### Computed values for crystals of three elements: mean nearest-neighbour distance, density and minimum direct gap

Here we turn to 6 crystals of three elements, whose mean nearest-neighbour distance, density and minimum direct gap were calculated with r2SCAN. All calculations were made in VASP 6.6.1, and the table below sets out the results.

```
crystal    structure  mean nearest-neighbour distance (Å)  density (g/cm³)  minimum direct gap (eV)
LiScO2      I4_1/amd                                2.104              3.4                     4.52
Mg5Te3Se2       C2/m                                2.783              4.6                     1.47
PbZrO3          I4/m                                2.028              6.7                     2.76
GaTlSe2       I4/mcm                                2.637              6.7                     0.85
NaPt2S3         R-3m                                2.456              6.9                     1.21
Lu3InO6           Pm                                2.146              8.7                     2.59
```

As a broad tendency, the crystals with the larger minimum direct gap are those with the smaller mean nearest-neighbour distance, but the tendency admits exceptions. Exceptions exist, and LiScO2 and PbZrO3 provide one. Although LiScO2 has the larger minimum direct gap of the two, 4.52 eV against 2.76 eV, its mean nearest-neighbour distance of 2.104 Å is larger than that of PbZrO3, 2.028 Å. The mean nearest-neighbour distance spans a range from 2.028 Å for PbZrO3 up to 2.783 Å for Mg5Te3Se2.